In this exercise we work with 12 crystals of 5 elements, whose longitudinal speed of sound, transverse speed of sound and Poisson's ratio were computed at the MACE-MPA-0 level in MACE 0.3.16.

```
crystal                 longitudinal speed of sound (km/s)  transverse speed of sound (km/s)  Poisson's ratio
Cu2HgSnSe3S (Cm)                                       3.5                               1.7            0.345
YMn6Si3Ge2Sn (P-6m2)                                   5.7                               3.4            0.223
Ba4Zr2HfTiO12 (I4/mmm)                                 6.5                               3.7            0.256
LuScSiGeO7 (P1)                                        6.6                               3.4            0.320
Al2GaSb3As4P2 (Cm)                                     4.1                               2.1            0.325
Sc2Zn2AlGaO8 (Pm)                                      7.3                               3.7            0.329
MgZnCdHgSe4 (Pm)                                       3.5                               1.7            0.336
Bi2Sb2Te4SeS (Cm)                                      2.1                               1.3            0.222
BaCo2AsPO8 (R3)                                        5.0                               2.8            0.266
Mg8Hg4TeSe4S7 (P3m1)                                   3.9                               1.8            0.360
Mg3SiGe2P3N3 (P31m)                                    6.9                               3.6            0.321
CsRbAl2As2O7 (Imm2)                                    4.4                               2.3            0.305
```

Comparing Poisson's ratio with transverse speed of sound row by row, no consistent pattern appears. Splitting the table helps. For the 3 crystals that contain mercury, the mean Poisson's ratio is 0.347, and for the remaining ones it is 0.285.